### Table of work function and density of states near the Fermi level for films with (100) faces

We calculated the work function and density of states near the Fermi level of 9 films with (100) faces. The method was r2SCAN, and the program was VASP. We did not relax the structures again. They had been relaxed with PBEsol before.

\begin{tabular}{lrrrr}
\hline
crystal & crystal structure & film & work function (eV) & DOS within 0.2 eV of the Fermi level (states/eV per atom) \\
\hline
CaMnSn(100) & P4/nmm & 4.4 Å & 3.2 & 0.697 \\
Y3Au2(100) & P4/mbm & 8.0 Å & 3.5 & 1.113 \\
TiAg(100) & P4/nmm & 4.3 Å & 3.8 & 1.347 \\
BaNiS2(100) & P4/nmm & 10.8 Å & 3.9 & 0.516 \\
Ta3NbN4(100) & Imm2 & 4.4 Å & 4.2 & 0.869 \\
Rb3K2O10(100) & – & 10 Å, K at the surface & 4.3 & 2.022 \\
ZrCuSi2(100) & P4/nmm & 5.5 Å & 4.3 & 0.520 \\
CrP(100) & – & 8 Å, P at the surface & 5.0 & 0.928 \\
FeNi3(100) & Pmmn & 8.0 Å & 5.0 & 0.794 \\
\hline
\end{tabular}

No clear pattern connects the density of states near the Fermi level with the work function in this table.